The volume per atom, elastic constant C12 and longitudinal speed of sound of crystals that contain arsenic

The table lists the calculated volume per atom, elastic constant C12 and longitudinal speed of sound of 17 crystals that contain arsenic, obtained at the PET-OMat-S level with UPET 0.3.1.

| crystal | structure | volume per atom (Å³) | C12 (GPa) | longitudinal speed of sound (km/s) |
|---|---|---|---|---|
| In3As2P | I-4m2 | 28.6 | 20 | 4.16 |
| In5SbAs4 | I-4m2 | 31.0 | 20 | 3.80 |
| NaAsSe2 | R-3m | 23.7 | 23 | 3.98 |
| Al3AsP2 | I-4m2 | 21.7 | 30 | 6.99 |
| MnCdAsCl | R3m | 27.7 | 32 | 3.21 |
| AlGa2As2N | I-4m2 | 19.1 | 32 | 5.47 |
| Ga5InAs6 | P3m1 | 24.8 | 33 | 4.47 |
| Si3As4 | P-43m | 22.1 | 38 | 5.13 |
| Ga2InAs3 | P6_3mc | 25.8 | 38 | 4.32 |
| Ba2Ca3As2O2 | I4/mmm | 25.4 | 41 | 4.32 |
| B5Sb3As2 | R3m | 16.6 | 48 | 6.29 |
| AlIn5As3N3 | P3m1 | 21.3 | 49 | 4.38 |
| LaMnBiAs | I4/mmm | 25.1 | 49 | 3.77 |
| Mg2HgAs2 | P3m1 | 22.4 | 50 | 3.48 |
| ScVAs2 | R-3m | 18.2 | 56 | 5.16 |
| MgMn6Ga3As3 | P-6m2 | 14.3 | 82 | 5.56 |
| TaAs | WC type | 17.6 | 101 | 5.01 |

Broadly, the crystals with the higher elastic constants C12 were those with the smaller volumes per atom. Not every pair followed this tendency. LaMnBiAs had the higher elastic constant C12 (49 GPa against 32 GPa for AlGa2As2N), yet its volume per atom was larger: 25.1 Å³ against 19.1 Å³.